For 9 crystals that contain nickel, I calculated the mean nearest-neighbour distances with PW91 in SIESTA. The results are in the table below. The mean atomic mass in the table is not a result of the calculations. It follows directly from the formula.

```
crystal    structure  mean atomic mass (u)  mean nearest-neighbour distance (Å)
Ni2TeSe        P-3m1                    81                               2.5639
Al2NiRu         Cmmm                    53                               2.5344
NiCu2         I4/mmm                    62                               2.5143
AlNi       CsCl type                    43                               2.5075
NiSi           P2_13                    43                               2.3789
CoNi4Si10       Immm                    38                               2.3409
Co2NiSi6        Immm                    38                               2.3279
Ni7IrSi8          Cm                    52                               2.3162
YNi2B2C       I4/mmm                    40                               1.8658
```

There is a general tendency for the mean atomic mass to be higher where the mean nearest-neighbour distance is larger. An exception can be seen in CoNi4Si10, whose mean nearest-neighbour distance (2.3409 Å) is larger than that of Ni7IrSi8 (2.3162 Å), while its mean atomic mass (38 u) is lower than that of Ni7IrSi8 (52 u). For NiCu2 and AlNi, the mean nearest-neighbour distance hardly differs (2.5143 Å against 2.5075 Å), while the mean atomic mass differs clearly (62 u against 43 u). The mean nearest-neighbour distance is largest for Ni2TeSe and smallest for YNi2B2C, at 2.5639 Å and 1.8658 Å.